### Results for crystals that contain carbon: density of states near the Fermi level and Fermi velocity

For 6 crystals that contain carbon, the density of states near the Fermi level and Fermi velocity were calculated with WC using GPAW 26.7.0, and the table gives the results. Before these calculations, all structures had been relaxed with r2SCAN.

```
crystal  structure  DOS within 0.2 eV of the Fermi level (states/eV per atom)  mean Fermi velocity (×10⁵ m/s)
TiTaC          R3m                                                       0.69                            3.53
TiTaSiC        R3m                                                       0.59                            4.37
Ta2C     CdI2 type                                                       0.24                            4.42
VC       rock salt                                                       0.57                            4.65
GeC      rock salt                                                       0.42                            7.17
SiC        WC type                                                       0.28                           10.91
```

Of all entries, TiTaC reaches the highest density of states near the Fermi level (0.69 states/eV per atom) and Ta2C the lowest (0.24 states/eV per atom). Crystals with a higher Fermi velocity mostly have a lower density of states near the Fermi level. Compare GeC with Ta2C: the Fermi velocity is 7.17 ×10⁵ m/s against 4.42 ×10⁵ m/s, while the density of states near the Fermi level is 0.42 states/eV per atom against 0.24 states/eV per atom, so GeC has the higher density of states near the Fermi level despite the higher Fermi velocity. With almost equal Fermi velocities of 4.37 ×10⁵ m/s and 4.42 ×10⁵ m/s, the crystals TiTaSiC and Ta2C still differ in density of states near the Fermi level, at 0.59 states/eV per atom and 0.24 states/eV per atom.